# Elastic constant C44 and shear modulus of selected crystals that contain gallium

For 11 crystals that contain gallium I calculated elastic constant C44 and shear modulus with PET-OMat-S. The runs were done in UPET 0.3.1, and the results are in the table. The average atomic mass column is taken from the chemical formula, not computed.

```
crystal      structure  C44 (GPa)  mean atomic mass (u)  shear modulus (GPa)
Sc3Al2GaN6        P3m1       63.4                 28.55                 63.8
ScAl4Ga3N8        R-3m      124.4                 29.63                149.2
YScGaN3           P3m1       61.0                 40.93                 53.7
Al2Ga3In3P8       P3m1       33.4                 53.46                 39.0
Ga2AsP             R3m       38.3                 61.34                 42.7
GaInP2            P3m1       31.7                 61.62                 37.3
GaTlFe2Co4        R-3m       58.3                 77.69                 58.0
HfGa4            Im-3m       43.8                 91.48                 18.5
AlGa2In2Sb5      I-4m2       30.0                100.49                 22.4
AlGaBi2           P3m1       16.7                128.67                 19.9
GaPb3            Fm-3m       11.5                172.83                  4.1
```

The highest elastic constant C44 in the table belongs to ScAl4Ga3N8 (124.4 GPa), the lowest to GaPb3 (11.5 GPa). As a rule, elastic constant C44 and shear modulus go up together here: a higher elastic constant C44 mostly comes with a higher shear modulus. The tendency breaks for HfGa4 and GaInP2. Although the elastic constant C44 of HfGa4 (43.8 GPa) is higher than that of GaInP2 (31.7 GPa), the shear modulus of HfGa4 (18.5 GPa) is lower than that of GaInP2 (37.3 GPa). The 3 crystals that contain scandium have a mean elastic constant C44 of 82.9 GPa, the rest a mean of 33.0 GPa.